# Electron affinity and mean nearest-neighbour distance for a set of films that contain cadmium

Listed below are the electron affinity and mean nearest-neighbour distance of 20 films that contain cadmium, as calculated with r2SCAN in VASP.

```
crystal           crystal structure    film  electron affinity (eV)  mean nearest-neighbour distance (Å)
Cd3Se2S(010)                 Cmc2_1   3.7 Å                   3.658                                2.510
Cd4TeSeS2(010)                   Cm  10.7 Å                   4.087                                2.567
CdPbSeS(10-10)               P6_3mc   7.1 Å                   3.550                                2.640
CdSe(11-20)                wurtzite   4.3 Å                   3.630                                2.582
ZnCdTe2(100)                 Pmn2_1   6.8 Å                   3.312                                2.650
CsCdBr3(10-10)             P6_3/mmc  19.8 Å                   2.427                                2.987
CdCu2GeSe4(100)               I-42m   8.6 Å                   4.839                                2.360
CdO(001)                  rock salt  11.8 Å                   4.788                                2.358
MgCdHgTe3(010)                 Imm2   4.6 Å                   3.678                                2.751
KCdSb(100)                   P4/nmm  14.4 Å                   2.668                                3.111
Cd2SeS(10-10)                P6_3mc   3.7 Å                   3.755                                2.491
CdSn2As2(11-20)                R-3m   6.1 Å                   4.090                                2.688
CdHgS2(100)                  Pmn2_1  12.7 Å                   4.512                                2.495
CdF2(111)                  fluorite   6.2 Å                   4.619                                2.341
MgCdS2(11-20)                  R-3m   7.6 Å                   4.077                                2.483
BaCd2P2(11-20)                P-3m1   8.9 Å                   2.872                                2.724
CdAg2SiTe4(100)               I-42m  15.7 Å                   4.586                                2.615
Cd4Te2SeS(11-20)                R3m   8.8 Å                   3.998                                2.641
CdSnPbTe3(11-20)               P3m1   4.4 Å                   3.926                                2.909
MgCd2S3(010)                   Imm2  18.4 Å                   4.156                                2.466
```

Of all entries, CdCu2GeSe4(100) has the largest electron affinity (4.839 eV) and CsCdBr3(10-10) the smallest (2.427 eV). Across the table, a smaller mean nearest-neighbour distance is mostly found in crystals whose electron affinity is larger. One exception is CdSn2As2(11-20): its electron affinity is larger than that of Cd3Se2S(010) (4.090 eV against 3.658 eV), yet its mean nearest-neighbour distance is larger, at 2.688 Å against 2.510 Å.